## Calculated Debye temperature, bulk modulus, volume per atom and Young's modulus of crystals of space group P-3m1

For 14 crystals of space group P-3m1, the table gives Debye temperature, bulk modulus, volume per atom and Young's modulus as calculated with PBEsol in the unnamed code.

| crystal | elastic Debye temperature (K) | bulk modulus (GPa) | volume per atom (Å³) | Young's modulus (GPa) |
|---|---|---|---|---|
| ZrMoN2 | 721.04 | 303.67 | 10.84 | 477.03 |
| Zr2VC3 | 764.84 | 257.65 | 11.34 | 436.12 |
| Al2InN3 | 782.00 | 228.70 | 9.70 | 377.31 |
| Ga2Ni9Ge | 462.66 | 211.32 | 10.98 | 233.83 |
| AlGa2InO6 | 543.62 | 198.08 | 10.68 | 200.76 |
| Sr3Ti2RuO9 | 631.12 | 189.56 | 11.80 | 269.47 |
| Hf2PC | 363.89 | 185.60 | 14.80 | 211.60 |
| ScInCu2O4 | 390.43 | 141.86 | 13.07 | 114.40 |
| Ti3Ni2 | 325.55 | 140.85 | 14.85 | 91.78 |
| Ni2SnBi | 277.02 | 116.63 | 17.72 | 128.89 |
| ZnNiGe2 | 317.87 | 100.75 | 15.46 | 107.79 |
| Ge2SnS3 | 365.81 | 67.64 | 20.51 | 110.14 |
| ScInW2O8 | 235.24 | 37.15 | 17.79 | 45.15 |
| K3NaSe2O8 | 309.96 | 30.48 | 15.90 | 44.38 |

Of the crystals in the table, Ge2SnS3 has the largest volume per atom, 20.51 Å³, and Al2InN3 the smallest volume per atom, 9.70 Å³. The bulk modulus and the volume per atom tend to move in opposite directions: a crystal whose bulk modulus is higher usually has a smaller volume per atom. Against the trend, the volume per atom of Zr2VC3 (11.34 Å³) is larger than that of AlGa2InO6 (10.68 Å³), even though the bulk modulus of Zr2VC3 is higher, 257.65 GPa against 198.08 GPa.